Minimum direct gaps of crystals that contain selenium

This table reports calculated minimum direct gaps for 19 crystals that contain selenium. The calculations used mBJ in VASP 6.6.1. The calculations used structures previously relaxed with LDA. The mean atomic mass is not a result of the calculations but follows directly from the chemical formula.

| crystal | minimum direct gap (eV) | mean atomic mass (u) |
|---|---|---|
| Zn8SeS7 (P3m1) | 3.3 | 51.7 |
| HfHg2Se4 (I-4) | 2.0 | 127.9 |
| MgSe (zinc blende) | 4.2 | 51.6 |
| Cd4Se3S (Cm) | 2.2 | 89.8 |
| Cd3Te2Se (P3m1) | 1.5 | 111.9 |
| Zn4CdSe5 (I-4m2) | 2.7 | 76.9 |
| ZrSe2 (P4_2/nmc) | 0.9 | 83.1 |
| Na2H2SeO (Pm) | 4.0 | 23.8 |
| CdSe (zinc blende) | 2.0 | 95.7 |
| MgZn3Cd2Se6 (P31m) | 2.7 | 76.6 |
| Pb3SeS2 (P-3m1) | 0.9 | 127.4 |
| ZnCdSe2 (P-4m2) | 2.4 | 83.9 |
| Zn5Se2S3 (R3m) | 3.1 | 58.1 |
| CdHgSeS (R3m) | 1.0 | 106.0 |
| SiGeSe2S2 (C2) | 2.4 | 53.8 |
| Mg3Te2Se (P3m1) | 3.1 | 67.8 |
| Cs2Zn3SeN2 (P6/mmm) | 1.8 | 71.1 |
| ZnCdSeS (R3m) | 2.7 | 72.2 |
| ZnSe (zinc blende) | 3.0 | 72.2 |

For the majority of entries, a larger minimum direct gap is accompanied by a lower mean atomic mass. HfHg2Se4 and ZrSe2 depart from this tendency. HfHg2Se4 has the larger minimum direct gap (2.0 eV against 0.9 eV), yet its mean atomic mass (127.9 u) is higher than that of ZrSe2 (83.1 u).